Films with (001) faces that contain arsenic: work function and surface energy

Each row of the table is one of 9 films with (001) faces that contain arsenic. The columns give the work function and surface energy. These are results of PBE calculations in CP2K.

```
crystal,crystal structure,film,work function (eV),surface energy (J/m²)
Zn2As3I(001),C2/c,11.6 Å,4.75,0.645
CoPdAs(001),Pnma,10.4 Å,4.49,1.294
BaPtAs(001),P2_13,13.6 Å,3.19,0.639
Ni2AsPS2(001),P2_1,5.6 Å,4.86,0.503
VAs(001),Pnma,9.4 Å,4.63,1.685
CoNiAs2(001),Pnnm,5.4 Å,4.88,1.169
BaNi2As2(001),C2/m,11.9 Å,4.19,0.602
GaCo2As(001),P2_1,14.2 Å,4.48,1.074
NiAsSe(001),P2_13,11.8 Å,4.91,0.469
```

There is no clear link between the work function and the surface energy in this set.